We ran PBEsol calculations in VASP 6.6.1 on 11 crystals that contain hafnium, and the table shows the resulting effective hole mass and effective electron mass.

| crystal | structure | hole mass (mₑ) | electron mass (mₑ) |
|---|---|---|---|
| SrHf2PbO6 | Amm2 | 0.6 | 0.741 |
| Hf2N2O | Cm | 1.3 | 1.181 |
| Sr3Hf2O7 | I4/mmm | 1.3 | 0.489 |
| Sr3HfTiO7 | I4mm | 1.4 | 0.651 |
| Hf2SiGeO8 | P3m1 | 1.4 | 0.599 |
| HfTiSiGeO8 | Pm | 1.7 | 0.956 |
| Hf3SnO8 | P3m1 | 1.7 | 1.201 |
| RbScHf2O6 | P4/mmm | 1.9 | 0.732 |
| HfTiCd2O6 | R3 | 1.9 | 0.439 |
| Hf2ZnHgO6 | R-3 | 2.1 | 0.386 |
| ZrHf2TiO8 | Pmm2 | 2.7 | 1.250 |

The largest effective hole mass in the table belongs to ZrHf2TiO8 (2.7 mₑ), and the smallest to SrHf2PbO6 (0.6 mₑ). Knowing the effective electron mass of a crystal here does not tell you much about its effective hole mass, since the two are not related in any obvious way. SrHf2PbO6 and RbScHf2O6 match closely in effective electron mass (0.741 mₑ versus 0.732 mₑ) but are well apart in effective hole mass, where SrHf2PbO6 has 0.6 mₑ and RbScHf2O6 has 1.9 mₑ. The 3 crystals that contain strontium have a mean effective hole mass of 1.1 mₑ, while the others average 1.8 mₑ.